Results for crystals that contain oxygen, band gaps

Here are the calculated band gaps for 8 crystals that contain oxygen, obtained with vdW-DF-cx in VASP 6.6.1. Structure relaxation was done earlier, with PBE. For completeness: the mean atomic mass is derived from the formula alone.

```
crystal,band gap (eV),mean atomic mass (u)
Cu2H2SO (Pm),0.000,29.53
Ba2CoMoO6 (Fm-3m),0.000,52.55
Nb2WMoO8 (Cmm2),0.000,49.47
RuWO5 (Amm2),0.000,52.13
Ba2GaPO6 (Pmm2),0.281,47.14
Ba2NbGaO6 (Pmm2),0.983,53.33
ZrTiO4 (P2_1/c),2.125,33.85
YNbO4 (P2/c),3.374,40.97
```

The mean atomic mass does not follow the band gap in any clear way in this set.